Results for films that contain titanium: work function and surface energy

This table collects our PBEsol results for the work function and surface energy of 11 films that contain titanium. We run all calculations in Quantum ESPRESSO 7.5.

```
crystal	crystal structure	film	work function (eV)	surface energy (J/m²)
HfTiC(11-20)	R3m	4.8 Å	3.35	3.00
Ti3MoCN(010)	Imm2	6.3 Å	3.56	2.16
Zr2TiN3(10-10)	P-3m1	8.2 Å	3.67	2.93
TiCo2MoSi2(010)	Pmc2_1	13.8 Å	4.07	3.17
Hf2TiC3(010)	Immm	6.8 Å	4.16	1.91
TiAlCoCu(110)	P4mm	7.9 Å	4.31	1.88
TiAl(110)	Pmmm	9.5 Å	4.36	1.59
TiMoSi2(100)	Pmn2_1	3.9 Å	4.51	2.22
TiNbSi4(100)	Pmma	7.1 Å	4.52	1.73
Ti2Ta2Nb2C3(001)	C2/m	14.5 Å	4.54	2.71
TiB2(11-20)	P6/mmm	10.6 Å	4.76	4.46
```

The surface energy does not follow the work function in any clear way in this set. TiAl(110) gives the lowest surface energy we find in this table, 1.59 J/m², while TiB2(11-20) gives the highest surface energy, 4.46 J/m².